## Calculated formation energy, transverse speed of sound and Young's modulus for crystals that contain palladium

This entry collects the formation energy, transverse speed of sound and Young's modulus of 8 crystals that contain palladium. All values come from SevenNet-0 calculations run in SevenNet.

| crystal | formation energy (eV/atom) | transverse speed of sound (km/s) | Young's modulus (GPa) |
|---|---|---|---|
| Cs2Ni2PdSe4 (C2/m) | −0.69 | 1.057 | 16 |
| AlInPd (half-Heusler) | −0.50 | 1.369 | 37 |
| Co3Pd4Sn4 (P3m1) | −0.24 | 1.399 | 55 |
| MnNi2Pd3Ge3 (Amm2) | −0.33 | 1.500 | 58 |
| Ni3PdGe4 (Pm) | −0.34 | 1.829 | 78 |
| Co3Pd2 (C2/m) | 0.07 | 1.976 | 108 |
| Ti3CoPd2Ge3 (Amm2) | −0.71 | 2.087 | 93 |
| Fe2CoNi3Pd2 (C2/m) | 0.04 | 2.315 | 135 |

The transverse speed of sound and the Young's modulus move largely in step, and a higher Young's modulus is found mostly among the crystals whose transverse speed of sound is higher. Not every pair follows it, however. For Ti3CoPd2Ge3 the transverse speed of sound is 2.087 km/s and for Co3Pd2 it is 1.976 km/s, so Ti3CoPd2Ge3 has the higher transverse speed of sound, but its Young's modulus of 93 GPa is lower than the 108 GPa found for Co3Pd2. Averaged over the 4 crystals that contain cobalt, the Young's modulus is 98 GPa, against 47 GPa for the rest. The highest Young's modulus in the set belongs to Fe2CoNi3Pd2 (135 GPa), and the lowest belongs to Cs2Ni2PdSe4 (16 GPa).